The table lists 6 crystals of space group Pnnm with their mean nearest-neighbour distance, density and minimum direct gap. We calculated these values with PBE, using VASP 6.6.1.

| crystal | mean nearest-neighbour distance (Å) | density (g/cm³) | minimum direct gap (eV) |
|---|---|---|---|
| CaLi4B2O6 | 1.643 | 2.3 | 4.81 |
| Mg3B2S6 | 2.035 | 2.3 | 1.98 |
| Mg3B2O6 | 1.579 | 3.0 | 5.48 |
| Mg3B2Se6 | 2.176 | 3.9 | 1.43 |
| La4N2O3 | 2.409 | 6.6 | 2.30 |
| OsSb2 | 2.653 | 10.9 | 0.75 |

At 5.48 eV, Mg3B2O6 shows the largest minimum direct gap of the set. OsSb2 shows the smallest, with 0.75 eV. We observe an inverse trend between the minimum direct gap and the mean nearest-neighbour distance. Exceptions may occur. Compare La4N2O3 with Mg3B2S6. The minimum direct gap is larger for La4N2O3 (2.30 eV against 1.98 eV). The mean nearest-neighbour distance is larger for La4N2O3 (2.409 Å against 2.035 Å).